Below are the densities of states near the Fermi level of 15 crystals of space group P4/mmm that contain molybdenum. They were calculated, not measured. The method was HSE06, and the program was the unnamed code. Structures were not relaxed in this step. They had been relaxed beforehand with r2SCAN. Unlike the other columns, the mean atomic mass is fixed by the formula.

| crystal | mean atomic mass (u) | DOS within 0.2 eV of the Fermi level (states/eV per atom) |
|---|---|---|
| ZrNbMo2N4 | 54.0 | 0.48 |
| NbMo5 | 95.4 | 0.44 |
| TiMo5 | 87.9 | 0.39 |
| Ti3Cu2Mo | 61.1 | 0.85 |
| WMo2 | 125.2 | 0.38 |
| Nb4WMo5 | 103.5 | 0.50 |
| Ta5CoMo4 | 134.7 | 0.52 |
| Ti3Ni2Mo | 59.5 | 0.70 |
| Ru3MoSi2 | 75.9 | 0.27 |
| TiTa2Mo3 | 116.3 | 0.91 |
| TiNb2Mo3 | 86.9 | 0.94 |
| TaNb4Mo5 | 103.2 | 0.58 |
| Ta5W4Mo | 173.6 | 0.62 |
| Ta2VMo3 | 116.8 | 0.64 |
| Ta2NbMo3 | 123.8 | 0.61 |

TiNb2Mo3 has the highest density of states near the Fermi level of the table, 0.94 states/eV per atom. Ru3MoSi2 has the lowest, 0.27 states/eV per atom. Sorting the crystals by mean atomic mass does not put them in any clear order of density of states near the Fermi level.

Taken together, the 5 crystals that contain titanium average 0.76 states/eV per atom in density of states near the Fermi level. The remaining crystals average 0.50 states/eV per atom. The mean atomic mass is almost equal for TiMo5 and TiNb2Mo3, at 87.9 u and 86.9 u. The density of states near the Fermi level is not. It is 0.39 states/eV per atom for TiMo5 and 0.94 states/eV per atom for TiNb2Mo3.